We calculated the product of resistivity and mean free path and Fermi velocity of 8 crystals of space group F-43m. The method was PBE, and the program was VASP.

| crystal | resistivity × mean free path (×10⁻¹⁶ Ω m²) | mean Fermi velocity (×10⁵ m/s) |
|---|---|---|
| Sc2AlAg | 21.936 | 1.51 |
| AlCoAgIr | 9.143 | 2.64 |
| Li2CuGe | 10.163 | 9.20 |
| Li2InAg | 9.989 | 10.14 |
| TiCoNiMo | 8.780 | 1.97 |
| Li2AgSn | 12.350 | 9.91 |
| TiAlWMo | 12.077 | 2.41 |
| Li2AgPb | 13.252 | 9.79 |

Li2InAg has the highest Fermi velocity in the table, 10.14 ×10⁵ m/s. Sc2AlAg has the lowest, 1.51 ×10⁵ m/s. We see no clear link between the product of resistivity and mean free path and the Fermi velocity in these data. Of the crystals here, 4 contain lithium. For them the mean Fermi velocity is 9.76 ×10⁵ m/s, against 2.13 ×10⁵ m/s for the others.